## Point defects in crystals that contain tellurium: outward shift of the neighbours, maximum shift of a host atom and density of states near the Fermi level

This table holds calculated values of the outward shift of the neighbours, maximum shift of a host atom and density of states near the Fermi level for 16 point defects in crystals that contain tellurium. The calculations were done in the unnamed code at the rVV10 level.

| crystal | crystal structure | defect | mean outward shift of neighbours (Å) | max. shift of a host atom (Å) | DOS within 0.4 eV of the Fermi level (states/eV per atom) |
|---|---|---|---|---|---|
| GaGe3BiTe6 | Cm | Te vacancy (site 1 of 6), cell of 32 atoms | 0.3 | 0.316 | 0.352 |
| SnPbTeSe2 | R3m | Pb-on-Sn antisite, cell of 35 atoms | 0.1 | 0.171 | 0.519 |
| P8TeSe3 | P3m1 | Se-on-P antisite (site 3 of 8), cell of 48 atoms | 0.3 | 0.793 | 0.336 |
| NbMoTe4 | P-6m2 | Te vacancy (next to 3 Nb), cell of 23 atoms | 0.3 | 0.592 | 0.312 |
| ZrMoTe4 | P2_1/m | Te vacancy (site 4 of 4), cell of 23 atoms | 0.1 | 0.204 | 0.506 |
| TiReMo2Te8 | Pmm2 | Te vacancy (next to 2 Mo and 1 Re), cell of 23 atoms | 0.0 | 0.150 | 0.635 |
| Zr2HfNbTe8 | C2/m | Te-on-Zr antisite, cell of 24 atoms | 0.1 | 0.136 | 0.448 |
| GaGe2SbTe5 | P3m1 | Sb-on-Ge antisite (site 1 of 2), cell of 36 atoms | 0.1 | 0.159 | 0.359 |
| ReMo3TeS7 | P3m1 | Re-on-Mo antisite (site 1 of 3), cell of 36 atoms | 0.0 | 0.021 | 0.401 |
| Hf2Te3S | C2/m | Hf-on-Te antisite (site 2 of 3), cell of 36 atoms | 0.0 | 0.380 | 0.380 |
| Zr3TiTe7Se | P3m1 | Zr vacancy (site 3 of 3), cell of 35 atoms | 0.2 | 0.622 | 0.555 |
| Hf5Te3Se7 | P3m1 | Se vacancy (site 7 of 7), cell of 59 atoms | 0.0 | 0.053 | 0.264 |
| InGe2SbTe5 | P3m1 | Sb-on-Te antisite (site 5 of 5), cell of 36 atoms | -0.1 | 0.120 | 0.330 |
| Pt5Te2Se8 | P-3m1 | Se vacancy (site 4 of 4), cell of 44 atoms | 0.0 | 0.135 | 0.372 |
| Sc2GeTe2Se2 | R3m | Te vacancy (next to 3 Ge), cell of 27 atoms | -0.2 | 0.168 | 0.288 |
| WMoTe4 | Pm | Te-on-Mo antisite (site 2 of 2), cell of 24 atoms | 0.2 | 0.743 | 0.382 |

There is a general tendency for the maximum shift of a host atom to be larger in crystals whose outward shift of the neighbours is larger. Compare the Te-on-Zr antisite in Zr2HfNbTe8 with the Hf-on-Te antisite in Hf2Te3S. Although the outward shift of the neighbours of the Te-on-Zr antisite in Zr2HfNbTe8 (0.1 Å) is larger than that of the Hf-on-Te antisite in Hf2Te3S (0.0 Å), the maximum shift of a host atom of the Te-on-Zr antisite in Zr2HfNbTe8 (0.136 Å) is smaller than that of the Hf-on-Te antisite in Hf2Te3S (0.380 Å). A similar case involves the Re-on-Mo antisite in ReMo3TeS7 and the Te vacancy in Sc2GeTe2Se2. Comparing the two, the Re-on-Mo antisite in ReMo3TeS7 has the larger outward shift of the neighbours at 0.0 Å, whereas the Te vacancy in Sc2GeTe2Se2 has -0.2 Å. Even so, the maximum shift of a host atom of the Re-on-Mo antisite in ReMo3TeS7 is smaller than that of the Te vacancy in Sc2GeTe2Se2, 0.021 Å against 0.168 Å.